# Table of density of states near the Fermi level and work function for sheets that contain tantalum

Below you will find 11 sheets that contain tantalum, each with its density of states near the Fermi level and work function as calculated in GPAW 26.7.0 with LDA. For the crystal structures, a relaxation with another method, PBE+D3(BJ), was done first.

```
crystal,form,DOS within 0.2 eV of the Fermi level (states/eV per atom),work function (eV)
TaTe2,single layer,0.7,4.673
ZrHfTaSe6,2 layers,0.4,5.293
Ta2SiS2,"turned 180°, S over S",0.4,5.353
TaSnSe4,single layer,0.5,5.480
ZrTaS4,4 layers,0.4,5.525
TaWSe4,single layer,0.6,5.559
TaSnSe2S2,single layer,0.4,5.586
TaSe2,"turned 180°, Se over Ta",0.8,5.672
TaMoSe4,2 layers,0.6,5.699
TaBiSe4,single layer,0.3,5.725
Ta2WS6,2 layers,0.5,6.172
```

The work function is largest for Ta2WS6 (6.172 eV) and smallest for TaTe2 (4.673 eV). There is no clear pattern linking the work function to the density of states near the Fermi level in these data. A similar work function does not guarantee a similar density of states near the Fermi level. TaMoSe4 and TaBiSe4 sit at 5.699 eV and 5.725 eV, yet their density of states near the Fermi level values are 0.6 states/eV per atom and 0.3 states/eV per atom.